Table of shear modulus, density and elastic constant C44 for crystals that contain indium

We calculated the shear modulus, density and elastic constant C44 of 16 crystals that contain indium with MACE-MPA-0, using MACE, and collected the results in this table.

```
crystal,structure,shear modulus (GPa),density (g/cm³),C44 (GPa)
In3SbAs2,P3m1,18,5.3,15.7
In3BN4,P-43m,64,6.8,80.3
La2ScInO6,P4/mmm,75,6.3,55.0
InNO4,P3_121,50,5.0,53.4
In5CuO8,F-43m,43,6.6,51.9
In7Sb3P4,R3m,19,5.0,16.2
AlInSn2O6,R3,47,6.2,48.1
In2CN,R-3m,48,7.8,46.7
Li2LaIn,Heusler,37,5.0,36.5
InCu2Au2Bi,I4mm,19,11.9,18.5
CaIn2Si2O8,P-3c1,26,3.8,23.0
Ga2InC2,I4/mmm,38,6.7,31.0
Al3InAs2N2,P3m1,29,4.4,30.1
Al3In2N5,R-3m,130,6.2,121.3
AlGa2InO6,P-3m1,71,5.7,99.0
CaIn,CsCl type,21,4.4,30.9
```

- Al3In2N5 comes out on top for shear modulus with 130 GPa, while In3SbAs2 sits at the bottom with 18 GPa.
- In most cases, the crystals with a higher elastic constant C44 also show a higher shear modulus.
- In5CuO8 doesn't follow this tendency: its elastic constant C44 is higher than that of In2CN (51.9 GPa against 46.7 GPa), yet its shear modulus is lower (43 GPa against 48 GPa).
- On average, the shear modulus is 69 GPa for the 4 crystals that contain aluminium and 38 GPa for the rest.